## Maximum atomic spin moment and work function of films with (111) faces

The calculations used vdW-DF in SIESTA and cover 6 films with (111) faces. For each, the table gives the maximum atomic spin moment and work function. Before these calculations, the structures were relaxed with PBEsol, which is a different method.

\begin{tabular}{lrrrr}
\hline
crystal & crystal structure & film & max. spin moment of an atom (μB) & work function (eV) \\
\hline
Fe2Co3(111) & – & 10 Å, Fe at the surface & 2.40 & 4.86 \\
Co(111) & – & 10 Å, Co at the surface & 1.67 & 4.88 \\
Co3Pt2(111) & – & 10 Å, Pt at the surface & 1.73 & 5.29 \\
Fe3Ni(111) & Cu3Au type & 4.0 Å & 2.69 & 4.63 \\
Co3Pd2(111) & – & 10 Å, Pd at the surface & 1.73 & 5.00 \\
Fe3Pd(111) & Cu3Au type & 4.2 Å & 2.78 & 4.60 \\
\hline
\end{tabular}

In most cases, the crystals with the larger maximum atomic spin moment have the smaller work function. Co3Pt2(111) and Co(111) run against this tendency. Co3Pt2(111) has the larger maximum atomic spin moment of the two (1.73 μB against 1.67 μB), yet its work function is larger (5.29 eV against 4.88 eV).